# Mean nearest-neighbour distance, shear modulus and transverse speed of sound across crystals that contain molybdenum

I ran 12 crystals that contain molybdenum through VASP 6.6.1 at the PBE level. The table gives their mean nearest-neighbour distance, shear modulus and transverse speed of sound.

| crystal | mean nearest-neighbour distance (Å) | shear modulus (GPa) | transverse speed of sound (km/s) |
|---|---|---|---|
| NiMo3 (Cu3Au type) | 2.74 | 78.5 | 2.8 |
| AlMo3 (Fm-3m) | 2.72 | 64.0 | 2.8 |
| TlMo3N (Pm-3m) | 2.27 | 118.5 | 3.2 |
| TaMo3 (Fm-3m) | 2.77 | 107.3 | 3.0 |
| Co3Mo (Cu3Au type) | 2.54 | 142.0 | 3.8 |
| AlMoN2 (P3m1) | 1.92 | 74.0 | 3.7 |
| WMo (Cmmm) | 2.74 | 132.1 | 3.0 |
| HfMoN2 (P-3m1) | 2.23 | 191.5 | 4.1 |
| WMoSiN (Pmm2) | 2.28 | 96.4 | 3.1 |
| MoN (WC type) | 2.19 | 170.3 | 4.4 |
| W2MoO9 (Cmmm) | 1.91 | 109.1 | 4.5 |
| NbCr2MoN2 (P4mm) | 2.05 | 148.9 | 4.3 |

Crystals with a higher transverse speed of sound mostly have a higher shear modulus as well. It's a tendency, not a rule. WMo and AlMoN2 are a counterexample. With 3.7 km/s against 3.0 km/s, AlMoN2 has the higher transverse speed of sound. But its shear modulus is lower: 74.0 GPa, against 132.1 GPa for WMo. The highest shear modulus in the table belongs to HfMoN2 (191.5 GPa). The lowest belongs to AlMo3 (64.0 GPa).